For 18 films with (0001) faces, density of states near the Fermi level and work function were calculated with PBEsol in VASP and are given in the table.

| crystal | crystal structure | film | DOS within 0.2 eV of the Fermi level (states/eV per atom) | work function (eV) |
|---|---|---|---|---|
| Li(0001) | R-3m | 14.9 Å | 0.523 | 3.32 |
| Li3Ag(0001) | P6_3/mmc | 4.6 Å | 0.500 | 3.41 |
| Pr(0001) | – | 8 Å, Pr at the surface | 6.135 | 3.43 |
| Mg3Sn(0001) | P6_3/mmc | 7.8 Å | 0.591 | 3.66 |
| Mg(0001) | hcp | 20.6 Å | 0.430 | 3.73 |
| Pb(0001) | hcp | 17.9 Å | 0.502 | 3.84 |
| Zr(0001) | hcp | 5.2 Å | 1.681 | 4.14 |
| CrSn2(0001) | P6_222 | 5.0 Å | 0.634 | 4.16 |
| Hf5Sn6Sb4(0001) | – | 13 Å, Sb at the surface | 0.687 | 4.19 |
| Sb(0001) | – | 15 Å, Sb at the surface | 0.122 | 4.25 |
| Ge3Sn2Pb3(0001) | – | 11 Å, Ge at the surface | 0.516 | 4.46 |
| Ag(0001) | – | 7 Å, Ag at the surface | 0.299 | 4.55 |
| Zr3CN(0001) | – | 10 Å, C at the surface | 0.729 | 4.62 |
| LaCd2Au9(0001) | – | 7 Å, Cd at the surface | 0.294 | 4.71 |
| TeSe(0001) | – | 8 Å, Se at the surface | 0.478 | 5.07 |
| Rh(0001) | – | 11 Å, Rh at the surface | 1.643 | 5.36 |
| Pd(0001) | hcp | 9.1 Å | 2.244 | 5.39 |
| Co2Ir(0001) | – | 12 Å, Ir at the surface | 1.048 | 5.50 |

In this set, work function and density of states near the Fermi level appeared unrelated. A similar work function (3.41 eV for Li3Ag(0001), 3.43 eV for Pr(0001)) did not mean a similar density of states near the Fermi level, which came out as 0.500 states/eV per atom and 6.135 states/eV per atom.